Below are 13 crystals that contain sodium. The minimum direct gaps in the table come from LDA calculations run in FLEUR MaX-R8.1. The crystal structures were relaxed with PBEsol beforehand, and these calculations use those geometries. The mean atomic mass column needs no calculation, since it is fixed by the formula.

| crystal | structure | mean atomic mass (u) | minimum direct gap (eV) |
|---|---|---|---|
| Na2Cd3Se4 | P-43m | 78 | 0.77 |
| CsNa2P | Heusler | 52 | 0.83 |
| NaInSe2 | R-3m | 74 | 1.08 |
| NaLaTi2O6 | P4/mmm | 35 | 2.10 |
| NaLaS2 | I4_1/amd | 57 | 2.30 |
| NaLuS2 | R-3m | 66 | 2.99 |
| Cs2NaScBr6 | Fm-3m | 81 | 3.07 |
| NaBr | rock salt | 51 | 3.84 |
| Cs2NaAlCl6 | Fm-3m | 53 | 3.88 |
| Na4Br3Cl | Pm-3m | 46 | 4.03 |
| NaNbO3 | R-3 | 33 | 4.11 |
| NaH | rock salt | 12 | 4.37 |
| K2NaScF6 | Fm-3m | 26 | 6.64 |

There is a tendency for the minimum direct gap to be smaller where the mean atomic mass is higher. Cs2NaScBr6 and CsNa2P go against this: the mean atomic mass of Cs2NaScBr6 is higher (81 u against 52 u), yet its minimum direct gap is larger (3.07 eV against 0.83 eV). Compare CsNa2P and Cs2NaAlCl6: almost equal in mean atomic mass (52 u vs. 53 u), yet the minimum direct gap differs clearly (0.83 eV vs. 3.88 eV).